### Overview of mean nearest-neighbour distance and density for crystals of space group R3m

This page gives calculated mean nearest-neighbour distance and density for 11 crystals of space group R3m. The calculations were done in VASP 6.6.1 at the r2SCAN level. The mean atomic mass column is taken from the formula rather than from the calculations.

```
crystal       mean atomic mass (u)  mean nearest-neighbour distance (Å)  density (g/cm³)
Co3NiRu                      67.31                                2.489              9.7
NiCu2Ag3Sb2                  94.11                                2.693              9.3
Fe2Co2Pd                     67.20                                2.506              9.0
Ti2Mo2CN3                    42.71                                2.114              7.1
Co2Ni2PtSi10                 47.41                                2.298              5.9
Zr2Ti5C3N4                   36.70                                2.170              5.8
GaInAs2                      83.60                                2.503              5.4
AlGa4Sb5                     91.47                                2.658              5.2
Ga4InSbP4                    63.94                                2.404              4.6
CsScPBr                      72.19                                2.918              4.0
Al4AsP2N                     32.35                                2.205              2.9
```

In terms of mean nearest-neighbour distance, Ti2Mo2CN3 sits at the low end with 2.114 Å and CsScPBr at the high end with 2.918 Å. There is a rough trend that the mean nearest-neighbour distance is larger where the mean atomic mass is higher.

Ti2Mo2CN3 and Al4AsP2N do not follow this. The mean atomic mass of Ti2Mo2CN3 is higher (42.71 u versus 32.35 u), but its mean nearest-neighbour distance of 2.114 Å is smaller than the 2.205 Å of Al4AsP2N. Likewise, AlGa4Sb5 has the higher mean atomic mass when set against CsScPBr (91.47 u and 72.19 u), yet its mean nearest-neighbour distance is smaller, with 2.658 Å for AlGa4Sb5 and 2.918 Å for CsScPBr.